**The density of states near the Fermi level and maximum atomic spin moment of point defects in crystals that contain sulfur**

For this report, the density of states near the Fermi level and maximum atomic spin moment of 8 point defects in crystals that contain sulfur were calculated with LDA using CP2K 2026.2, and the results are collected in the following table. Before these calculations, the structures of the crystals had been relaxed with a different method, PBE+D3(BJ).

```
crystal    crystal structure                                                                defect  DOS within 0.4 eV of the Fermi level (states/eV per atom)  max. spin moment of an atom (μB)
VMo3Te2S6               P3m1                                             P-doped, cell of 36 atoms                                                       0.28                              0.89
VMoSeS3                 P3m1                                           V vacancy, cell of 23 atoms                                                       0.35                              0.00
TiVS4                  P-3m1  Ga-doped, −2.4% biaxial strain in the (0001) plane, cell of 24 atoms                                                       0.41                              0.22
Sc2CuSeS3              P-6m2                                            Br-doped, cell of 28 atoms                                                       0.41                              0.00
VMoSe2S2               P-6m2                                           V vacancy, cell of 23 atoms                                                       0.46                              0.00
VMoS4                  P-6m2                                            Sb-doped, cell of 24 atoms                                                       0.52                              0.00
V2TeS3                  P3m1                                    S-on-Te antisite, cell of 24 atoms                                                       0.63                              0.98
VSeS                  P6_3mc                                            Cl-doped, cell of 24 atoms                                                       0.65                              0.56
```

The density of states near the Fermi level ranges from 0.28 states/eV per atom for P-doped VMo3Te2S6, which has the lowest density of states near the Fermi level, up to 0.65 states/eV per atom for Cl-doped VSeS, which has the highest density of states near the Fermi level. There is no clear link between the density of states near the Fermi level and the maximum atomic spin moment in the data collected here. The mean density of states near the Fermi level of the other crystals is 0.53 states/eV per atom, while the 4 that contain molybdenum reach a mean of 0.40 states/eV per atom.